Aluminium vacancies: gap between filled and empty levels and maximum atomic spin moment

The table lists gap between filled and empty levels and maximum atomic spin moment for 11 aluminium vacancies. All values were calculated with PBE in VASP.

| crystal | crystal structure | defect | gap between filled and empty levels (eV) | max. spin moment of an atom (μB) |
|---|---|---|---|---|
| ScAlN2 | R3m | Al vacancy, cell of 27 atoms | 0.492 | 0.48 |
| GaAlN2 | Cm | Al vacancy (site 1 of 3), cell of 35 atoms | 0.153 | 0.44 |
| Al2GaN3 | P3m1 | Al vacancy (site 2 of 4), cell of 47 atoms | 0.085 | 0.45 |
| AlH3 | Pnnm | Al vacancy (site 1 of 2), cell of 47 atoms | 0.082 | 0.17 |
| NaAlO2 | R-3m | Al vacancy, cell of 51 atoms | 0.052 | 0.33 |
| AlGa2N3 | P3m1 | Al vacancy (site 1 of 2), cell of 35 atoms | 0.044 | 0.47 |
| CrAl3O6 | R3 | Al vacancy (site 3 of 3), cell of 39 atoms | 0.000 | 2.73 |
| Be2Al3GaO8 | Pm | Al vacancy (site 1 of 3), cell of 41 atoms | 0.000 | 0.82 |
| YAl3O6 | C2/m | Al vacancy (6-fold site), cell of 29 atoms | 0.000 | 0.35 |
| LaAlO3 | I4/mcm | Al vacancy, cell of 39 atoms | 0.000 | 0.20 |
| Al5As4P | R3m | Al vacancy (site 4 of 5), cell of 29 atoms | 0.000 | 0.12 |

Split the table by whether the crystals contain nitrogen. The 4 that do average 0.194 eV in gap between filled and empty levels. The rest average 0.019 eV. No clear trend links the maximum atomic spin moment to the gap between filled and empty levels here.